The table lists the mean nearest-neighbour distance, shear modulus and Debye temperature of 13 crystals of space group F-43m, calculated with PET-MAD-S 1.6 in UPET.

| crystal | mean nearest-neighbour distance (Å) | shear modulus (GPa) | elastic Debye temperature (K) |
|---|---|---|---|
| ZrHfAl4 | 2.7822 | 97.9 | 509.33 |
| Li2ZnAl | 2.6751 | 42.8 | 503.04 |
| Zn4TeO7 | 1.9230 | 33.5 | 359.19 |
| TiAlIrW | 2.6835 | 52.4 | 279.14 |
| YMgScOs | 2.9804 | 31.7 | 258.71 |
| NaTlGeF6 | 1.9909 | 16.4 | 243.70 |
| GaInSb2 | 2.7146 | 23.7 | 215.49 |
| KAgSnF6 | 2.1456 | 9.4 | 200.69 |
| CaHfZnIr | 2.9014 | 26.1 | 199.48 |
| Na2AuSn | 3.0150 | 19.0 | 197.13 |
| GeSn14C | 2.6035 | 19.6 | 194.52 |
| LiAlPtSn | 2.7539 | 12.0 | 155.45 |
| InBH4S | 1.6519 | 1.9 | 110.51 |

There is a tendency for the shear modulus to be higher in crystals whose Debye temperature is higher. The trend is broken by NaTlGeF6 and CaHfZnIr. With 243.70 K, NaTlGeF6 has a higher Debye temperature than CaHfZnIr with 199.48 K, but the shear modulus of NaTlGeF6 (16.4 GPa) is lower than that of CaHfZnIr (26.1 GPa).